**Mean nearest-neighbour distance, band gap and effective electron mass of crystals that contain zinc**

Calculations with r2SCAN, run in VASP, provide the mean nearest-neighbour distance, band gap and effective electron mass of the 9 crystals that contain zinc in the table below.

```
crystal        structure  mean nearest-neighbour distance (Å)  band gap (eV)  electron mass (mₑ)
Zn4Hg2Te4SeS          C2                               2.5615           0.64               0.074
ZnBe2Br6            C222                               2.2164           4.26               0.471
MgZnHgTe3           Imm2                               2.7362           1.11               0.101
ZnBeTe2             P3m1                               2.5070           2.14               0.357
Zn2GaPN4             I-4                               1.7849           2.88               0.299
Zn2Cd2Se3S            Pm                               2.4502           1.44               0.124
MgZnGa4O8          F-43m                               1.9778           3.54               0.278
Mg2ZnCdO4         P4/mmm                               2.2014           0.85               0.236
Zn4AlGaAg2Se8       Amm2                               2.4462           1.43               0.126
```

The band gap ranges from 0.64 eV for Zn4Hg2Te4SeS to 4.26 eV for ZnBe2Br6. As a rule, the effective electron mass is larger where the band gap is larger.

Zn2Cd2Se3S runs against this tendency: its band gap is larger than that of Mg2ZnCdO4 (1.44 eV against 0.85 eV), yet its effective electron mass is smaller (0.124 mₑ against 0.236 mₑ). The mean band gap is 1.17 eV among the 3 crystals that contain selenium, compared with 2.46 eV among the others.